### Calculated density and volume per atom in crystals of space group P3m1

The table lists density and volume per atom for 14 crystals of space group P3m1. All values were calculated with LDA in GPAW.

```
crystal     density (g/cm³)  volume per atom (Å³)
GePb3C2                 9.4                 21.16
NbMoTeSe3               7.3                 20.98
Nb2Cr2SiC3              6.9                 10.64
TaSi3Ge2C2              6.3                 14.33
ZnGeN2                  6.2                 11.17
MgPbTeSe                5.5                 32.91
AlCuTe2                 5.5                 26.13
Ti2Cr2SiC3              5.5                 10.03
Cu8SeS7                 5.0                 16.72
Be2AsI                  4.4                 20.69
ScCuS2                  4.2                 16.99
MgZnCd2S4               4.2                 21.90
Mg2Zn2TeS3              3.8                 22.19
Al2PN                   2.8                 14.65
```

At 9.4 g/cm³, GePb3C2 has the highest density in the table. At the other end stands Al2PN, with 2.8 g/cm³. Across this table, knowing the volume per atom of a crystal says little about its density.

A crystal's density depends only on its mean atomic mass and its volume per atom. The first is divided by the second. Using u and Å³, a factor of 1.6605 yields g/cm³. In the table, 3 crystals contain germanium. Their mean density is 7.3 g/cm³, against 5.0 g/cm³ for the rest. The crystals NbMoTeSe3 and Be2AsI have nearly the same volume per atom, 20.98 Å³ and 20.69 Å³. Their density differs clearly, with 7.3 g/cm³ for NbMoTeSe3 and 4.4 g/cm³ for Be2AsI.

LDA usually gives volumes slightly smaller than measured. Densities therefore come out slightly too high.